# Crystals of space group I-42d compared by lattice parameter a and minimum direct gap

For each of 11 crystals of space group I-42d the table gives lattice parameter a and minimum direct gap from PBEsol+D3 calculations run in SIESTA 5.4.2.

| crystal | a (Å) | minimum direct gap (eV) |
|---|---|---|
| LiGaTe2 | 6.235 | 1.8 |
| AlCuTe2 | 5.970 | 1.4 |
| MgCdTe2 | 6.432 | 1.7 |
| GaCuTe2 | 5.960 | 0.5 |
| SnS2 | 5.384 | 1.4 |
| CdSiAs2 | 5.875 | 0.8 |
| AlAgS2 | 5.617 | 2.1 |
| AlCuSe2 | 5.534 | 1.3 |
| GeS2 | 5.271 | 2.3 |
| CuPN2 | 4.425 | 2.0 |
| MgCdSe2 | 5.981 | 1.7 |

The table shows no clear relation between lattice parameter a and minimum direct gap. Crystals that contain tellurium (4 in the table) average 6.149 Å in lattice parameter a, while the others average 5.441 Å. For AlCuTe2, the lattice parameter a is 5.970 Å and the minimum direct gap is 1.4 eV. For GaCuTe2, they are 5.960 Å and 0.5 eV. The lattice parameters a nearly agree, while the minimum direct gaps do not. Of all entries, MgCdTe2 reaches the largest lattice parameter a, 6.432 Å, while CuPN2 has the smallest lattice parameter a, 4.425 Å.